# Calculated Poisson's ratio and maximum zone-centre phonon frequency without LO shift of crystals that contain calcium

The table contains 15 crystals that contain calcium. For each crystal it shows the Poisson's ratio and maximum zone-centre phonon frequency without LO shift, calculated with PBEsol in VASP 6.6.1.

| crystal | Poisson's ratio | max. phonon at Γ, no LO shift (cm⁻¹) |
|---|---|---|
| CaGeBH (P3m1) | 0.17 | 1944 |
| Ca3Ag3AsP2 (P-6) | 0.25 | 260 |
| Ca3GeAs (Pm-3m) | 0.26 | 317 |
| CsCaF3 (cubic perovskite) | 0.27 | 368 |
| CaPb3 (Cu3Au type) | 0.31 | 154 |
| Ca2N (R-3m) | 0.31 | 408 |
| CaAg2S2 (P-3m1) | 0.31 | 259 |
| CaCrO4 (I4_1/amd) | 0.33 | 942 |
| CaIr2 (cubic Laves) | 0.34 | 238 |
| CaCdC2O6 (R-3) | 0.34 | 1409 |
| CaNbO3 (cubic perovskite) | 0.35 | 663 |
| CaPbO2 (Pmma) | 0.36 | 326 |
| CaTaO3 (cubic perovskite) | 0.37 | 684 |
| CaMg2CdO4 (Cm) | 0.37 | 548 |
| CaPb2Sb2 (P-3m1) | 0.43 | 119 |

The maximum zone-centre phonon frequency without LO shift does not follow the Poisson's ratio in any clear way for these crystals.